Listed below are 9 sulfur-doped crystals that contain carbon with their substitution energy and change in volume per atom, as obtained from PBEsol calculations in Quantum ESPRESSO.

```json
[
  {"crystal": "Hf2CN", "crystal structure": "P2/m", "defect": "S-doped, cell of 24 atoms", "substitution energy (eV)": 2.30, "change in volume (%)": 3.721},
  {"crystal": "ZrTiSeC", "crystal structure": "R3m", "defect": "S-doped, cell of 28 atoms", "substitution energy (eV)": -0.61, "change in volume (%)": -0.895},
  {"crystal": "HfNbCN", "crystal structure": "P3m1", "defect": "S-doped, cell of 36 atoms", "substitution energy (eV)": 2.38, "change in volume (%)": 2.536},
  {"crystal": "Nb2WCN2", "crystal structure": "P3m1", "defect": "S-doped, cell of 24 atoms", "substitution energy (eV)": 1.99, "change in volume (%)": 3.488},
  {"crystal": "Zr5HfCN5", "crystal structure": "P3m1", "defect": "S-doped, cell of 36 atoms", "substitution energy (eV)": 2.08, "change in volume (%)": 2.548},
  {"crystal": "Zr3NbC4", "crystal structure": "R-3m", "defect": "S-doped, cell of 32 atoms", "substitution energy (eV)": -1.03, "change in volume (%)": 2.230},
  {"crystal": "LaC2", "crystal structure": "I4/mmm", "defect": "S-doped, cell of 24 atoms", "substitution energy (eV)": -1.02, "change in volume (%)": 1.610},
  {"crystal": "W2C", "crystal structure": "P-31m", "defect": "S-doped, cell of 27 atoms", "substitution energy (eV)": 2.47, "change in volume (%)": 2.931},
  {"crystal": "Ti4AlInC2", "crystal structure": "P-6m2", "defect": "S-doped, cell of 32 atoms", "substitution energy (eV)": -0.29, "change in volume (%)": 2.056}
]
```

At the upper end of the range of substitution energy lies S-doped W2C with 2.47 eV. At the lower end lies S-doped Zr3NbC4 with -1.03 eV. In general, a larger change in volume per atom goes with a higher substitution energy in this table, although the relation does not hold for every pair.

An exception to this tendency is S-doped Nb2WCN2: its change in volume per atom is larger than that of S-doped HfNbCN (3.488 % against 2.536 %), yet its substitution energy is lower (1.99 eV against 2.38 eV). Another exception is given by S-doped Hf2CN and S-doped W2C. Although the change in volume per atom of S-doped Hf2CN is larger than that of S-doped W2C (3.721 % against 2.931 %), the substitution energy of S-doped Hf2CN is lower (2.30 eV against 2.47 eV). When the table is divided into the 4 crystals that contain nitrogen and the rest, mean values of the substitution energy of 2.19 eV and -0.10 eV are found.

Only neutral defects are included, and their energies are taken relative to the pure elements with which atoms are exchanged.